## Calculated Fermi velocity and density of states near the Fermi level of crystals of two elements

Calculations with r2SCAN+SOC, run in the unnamed plane-wave code, provide the Fermi velocity and density of states near the Fermi level of the 9 crystals of two elements below. A separate method, PBEsol, supplies the relaxed crystal structures used here. The calculations do not produce the mean atomic mass. The formula alone determines it.

```json
[
  {"crystal": "ZrHf (WC type)", "mean atomic mass (u)": 134.9, "mean Fermi velocity (×10⁵ m/s)": 3.59, "DOS within 0.2 eV of the Fermi level (states/eV per atom)": 0.8},
  {"crystal": "TiPt (Pmma)", "mean atomic mass (u)": 121.5, "mean Fermi velocity (×10⁵ m/s)": 3.66, "DOS within 0.2 eV of the Fermi level (states/eV per atom)": 0.8},
  {"crystal": "Ta3V (P2/m)", "mean atomic mass (u)": 148.4, "mean Fermi velocity (×10⁵ m/s)": 3.69, "DOS within 0.2 eV of the Fermi level (states/eV per atom)": 1.4},
  {"crystal": "BaSi2 (P6/mmm)", "mean atomic mass (u)": 64.5, "mean Fermi velocity (×10⁵ m/s)": 5.71, "DOS within 0.2 eV of the Fermi level (states/eV per atom)": 0.6},
  {"crystal": "LuH2 (fluorite)", "mean atomic mass (u)": 59.0, "mean Fermi velocity (×10⁵ m/s)": 7.72, "DOS within 0.2 eV of the Fermi level (states/eV per atom)": 0.2},
  {"crystal": "Ga3Au (Amm2)", "mean atomic mass (u)": 101.5, "mean Fermi velocity (×10⁵ m/s)": 11.06, "DOS within 0.2 eV of the Fermi level (states/eV per atom)": 0.3},
  {"crystal": "Ga3Au (Fm-3m)", "mean atomic mass (u)": 101.5, "mean Fermi velocity (×10⁵ m/s)": 11.19, "DOS within 0.2 eV of the Fermi level (states/eV per atom)": 0.3},
  {"crystal": "HfN (rock salt)", "mean atomic mass (u)": 96.2, "mean Fermi velocity (×10⁵ m/s)": 11.22, "DOS within 0.2 eV of the Fermi level (states/eV per atom)": 0.3},
  {"crystal": "SiGe (I-4m2)", "mean atomic mass (u)": 50.4, "mean Fermi velocity (×10⁵ m/s)": 13.88, "DOS within 0.2 eV of the Fermi level (states/eV per atom)": 0.3}
]
```

The Fermi velocity ranges from 3.59 ×10⁵ m/s for ZrHf to 13.88 ×10⁵ m/s for SiGe. A higher Fermi velocity generally goes along with a lower density of states near the Fermi level in this table, although the trend is not strict. HfN runs against this trend. Its Fermi velocity is higher than that of LuH2 (11.22 ×10⁵ m/s against 7.72 ×10⁵ m/s), yet its density of states near the Fermi level is higher (0.3 states/eV per atom against 0.2 states/eV per atom). Compare TiPt and Ta3V. Their Fermi velocities almost agree, 3.66 ×10⁵ m/s against 3.69 ×10⁵ m/s, but their densities of states near the Fermi level differ clearly, 0.8 states/eV per atom against 1.4 states/eV per atom.